Computed density and volume per atom for elemental crystals

I calculated the density and volume per atom of 15 elemental crystals with PBEsol in VASP, and the table below lists the results.

| crystal | structure | density (g/cm³) | volume per atom (Å³) |
|---|---|---|---|
| Rb | diamond | 1.2 | 120.2 |
| Sr | I4/mcm | 2.6 | 55.8 |
| Sr | fcc | 2.8 | 51.8 |
| Na | P-1 | 1.0 | 37.8 |
| La | Pm-3m | 6.8 | 33.7 |
| Sb | Cmce | 6.9 | 29.4 |
| Tl | Cmcm | 11.8 | 28.8 |
| Zr | C2/m | 6.5 | 23.3 |
| Ge | P4_32_12 | 5.9 | 20.4 |
| Cu | Cmcm | 8.9 | 11.9 |
| Cr | Cmce | 7.5 | 11.6 |
| H | P4/mmm | 0.2 | 8.7 |
| Be | Pm-3n | 1.9 | 8.0 |
| Be | Cmcm | 1.9 | 7.9 |
| B | Pm-3n | 2.9 | 6.1 |

There is no clear trend linking the density to the volume per atom across these rows. Density comes from dividing the mean atomic mass by the volume per atom. In u and Å³ this needs a factor of 1.6605 to give g/cm³. Of all rows, Rb shows the largest volume per atom, at 120.2 Å³. The smallest volume per atom belongs to B, at 6.1 Å³.